The table below lists the net spin moment per atom and mean nearest-neighbour distance of 8 films that contain copper, all calculated with PBEsol in GPAW.

```
crystal	crystal structure	film	net moment per atom (μB)	mean nearest-neighbour distance (Å)
Na2CuF4(010)	P2_1/c	9.2 Å	0.14	2.005
TiCu2Au(110)	P4/mmm	8.9 Å	0.09	2.582
ZrHfCu(001)	–	11 Å, Hf at the surface	0.31	2.764
CoNiCu(100)	Imm2	6.1 Å	0.84	2.376
Ni2Cu(100)	I4/mmm	3.7 Å	0.46	2.351
Co2Cu3(0001)	–	10 Å, Co at the surface	0.67	2.507
CoCu(10-10)	NiAs type	6.4 Å	0.82	2.407
Co3Cu2(0001)	–	10 Å, Cu at the surface	0.96	2.442
```

The mean nearest-neighbour distance ranges from 2.005 Å for Na2CuF4(010) to 2.764 Å for ZrHfCu(001). Knowing the net spin moment per atom of a crystal in this set says little about its mean nearest-neighbour distance.